Below are 11 crystals that contain arsenic. Their effective hole mass, minimum direct gap and effective electron mass come from AK13 calculations carried out in VASP. All structures were taken after a relaxation with r2SCAN. The formula alone fixes the mean atomic mass, so this column is not a calculated result.

| crystal | hole mass (mₑ) | minimum direct gap (eV) | electron mass (mₑ) | mean atomic mass (u) |
|---|---|---|---|---|
| MgSiAsP (I2_12_12_1) | 0.45 | 2.55 | 0.513 | 39.57 |
| Al7Sb2As2P3 (R3m) | 0.37 | 1.55 | 0.478 | 48.23 |
| ScAsO4 (Cmmm) | 2.27 | 1.86 | 0.444 | 30.65 |
| B7Sb2As2P3 (R3m) | 0.37 | 1.57 | 0.382 | 40.14 |
| BaAs (P-6m2) | 0.82 | 1.39 | 0.313 | 106.13 |
| NbRuAs (half-Heusler) | 0.65 | 1.76 | 0.308 | 89.63 |
| MgSnAsP (I2_12_12_1) | 0.44 | 1.99 | 0.278 | 62.23 |
| AlGa2As2P (Imm2) | 0.28 | 2.31 | 0.248 | 57.87 |
| MgPbAsP (I2_12_12_1) | 0.29 | 0.91 | 0.163 | 84.35 |
| AlGa3InAs5 (R3m) | 0.24 | 0.96 | 0.090 | 72.56 |
| In2AsP (I-42d) | 0.24 | 1.12 | 0.088 | 83.88 |

Among these crystals, In2AsP has the smallest effective electron mass, 0.088 mₑ, while that of MgSiAsP is largest, 0.513 mₑ. Comparing any two crystals, the one with the larger effective hole mass usually has the larger effective electron mass too. NbRuAs and Al7Sb2As2P3 go against this tendency: NbRuAs has the larger effective hole mass (0.65 mₑ against 0.37 mₑ), yet its effective electron mass, 0.308 mₑ, is smaller than that of Al7Sb2As2P3, 0.478 mₑ. Another exception is ScAsO4 compared with MgSiAsP. Although ScAsO4 has the larger effective hole mass, 2.27 mₑ against 0.45 mₑ for MgSiAsP, it has a smaller effective electron mass: 0.444 mₑ against 0.513 mₑ.